The table below gives calculated values of the minimum optical phonon frequency, volume per atom and band gap for 9 crystals that contain oxygen. All calculations used LDA as implemented in VASP 6.6.1.

```
crystal	structure	min. optical phonon at Γ (cm⁻¹)	volume per atom (Å³)	band gap (eV)
ZnCdO2	P-4m2	94.50	13.406	0.00
CuO	P4_2/mmc	179.05	10.340	0.00
InAuO	P4/mmm	-45.05	16.616	0.00
Ba2TiNbO6	P4/mmm	103.02	12.852	0.00
CeSeO	half-Heusler	74.06	19.663	1.02
TaSbO5	Pm	69.94	13.534	1.47
MgZnO2	Cmmm	67.01	11.973	2.05
LaLuO3	R-3c	-122.72	14.127	3.80
CO2	Fd-3m	-406.77	10.300	3.94
```

With few exceptions, the band gap is smaller where the minimum optical phonon frequency is higher. Exceptions do occur. CeSeO has a higher minimum optical phonon frequency than InAuO (74.06 cm⁻¹ against -45.05 cm⁻¹), yet its band gap is larger (1.02 eV against 0.00 eV).

As is customary, imaginary phonon frequencies are reported in the table as negative numbers, and any such value signals that the structure is not stable in this form.